### Table of volume per atom and density for crystals that contain oxygen

Here we collect the volume per atom and density of 10 crystals that contain oxygen. The values come from calculations with PBE+D3(BJ), run in the unnamed code. The formula alone gives the mean atomic mass. No calculation is needed for it.

\begin{tabular}{lrrrr}
\hline
crystal & structure & volume per atom (Å³) & mean atomic mass (u) & density (g/cm³) \\
\hline
PbO & Pbcm & 19.5 & 111.6 & 9.48 \\
Sn3O4 & Pmmm & 18.0 & 60.0 & 5.55 \\
SiO2 & Fd-3m & 17.2 & 20.0 & 1.94 \\
Ta4O & P4/mmm & 15.2 & 148.0 & 16.11 \\
In2CdO4 & spinel & 14.2 & 58.0 & 6.80 \\
CeO2 & fluorite & 13.4 & 57.4 & 7.13 \\
SnO2 & R-3m & 13.0 & 50.2 & 6.42 \\
SrTiO3 & I4/mcm & 11.9 & 36.7 & 5.11 \\
CoO & WC type & 9.2 & 37.5 & 6.74 \\
H2CNO & P2\_1/c & 9.1 & 8.8 & 1.61 \\
\hline
\end{tabular}

The density is highest for Ta4O, at 16.11 g/cm³. It is lowest for H2CNO, at 1.61 g/cm³. The mean atomic mass and the density tend to rise together. A higher mean atomic mass usually goes with a higher density. An exception is Sn3O4. Its mean atomic mass of 60.0 u is higher than the 57.4 u of CeO2. Its density of 5.55 g/cm³ is lower than the 7.13 g/cm³ of CeO2. More room per atom explains why Sn3O4 is less dense than CeO2. The volume per atom is 18.0 Å³ for Sn3O4 and 13.4 Å³ for CeO2. This outweighs the heavier atoms of Sn3O4.